## Band gap, effective electron mass and formation energy for a set of crystals of space group P4_2/mnm

The table lists the band gap, effective electron mass and formation energy of 7 crystals of space group P4_2/mnm. All values were calculated with PBEsol in VASP 6.6.1.

```
crystal  band gap (eV)  electron mass (mₑ)  formation energy (eV/atom)
In3Os            0.366                0.54                       0.020
Ga3Os            0.604                0.57                      -0.260
K2Zn6O7          0.796                0.22                      -1.462
MgAs2O6          0.675                0.27                      -1.631
Ta2NiO6          0.757                1.05                      -2.428
Be3B2O6          7.411                0.87                      -2.453
Nb2MnO6          0.344                1.50                      -2.490
```

The effective electron mass is largest for Nb2MnO6, at 1.50 mₑ, and smallest for K2Zn6O7, at 0.22 mₑ. The effective electron mass largely runs against the formation energy. Crystals with a higher formation energy mostly show a smaller effective electron mass. In3Os and K2Zn6O7 go against this trend. The formation energy of In3Os is higher (0.020 eV/atom against -1.462 eV/atom). Yet its effective electron mass is larger: 0.54 mₑ against 0.22 mₑ.